**Estimated Vickers hardness and minimum optical phonon frequency for a set of crystals that contain aluminium**

This table collects estimated Vickers hardness and minimum optical phonon frequency for 14 crystals that contain aluminium, each calculated with PET-MAD-S 1.6 in UPET.

```
crystal         structure  estimated Vickers hardness (GPa)  min. optical phonon at Γ (cm⁻¹)
Al5In3Sb8            P3m1                               3.7                               21
Al3In3Sb4P2          P3m1                               3.9                               28
Al8Sb3As2P3          P3m1                               5.4                               32
Al6SbAs3P2           P3m1                               5.8                               43
Al4Sb3As              R3m                               4.5                               44
Al2GaIn3Sb3As3         Cm                               3.9                               47
Al4Ga2Sb5As            Cm                               4.5                               48
Al5InAs3P3             Cm                               6.0                               52
Al4Sb3As            P-4m2                               4.7                               62
Al6As5P                Cm                               6.2                               76
Al4As3P              Amm2                               6.3                               76
Al7AsP6                Cm                               7.0                               92
Al2Ga2InN5           Imm2                              15.4                              105
AlGa2AsN2          C222_1                              11.5                              118
```

As a rule, the entries with a higher estimated Vickers hardness are also those with a higher minimum optical phonon frequency. The trend does not hold for Al8Sb3As2P3 and Al2GaIn3Sb3As3. Although the estimated Vickers hardness of Al8Sb3As2P3 is higher (5.4 GPa versus 3.9 GPa), its minimum optical phonon frequency is lower (32 cm⁻¹ versus 47 cm⁻¹). A mean minimum optical phonon frequency of 41 cm⁻¹ holds for the 8 crystals that contain antimony, against 86 cm⁻¹ for the rest.

Calculations of this kind do not show whether all of these crystals can be made, and some exist only on paper.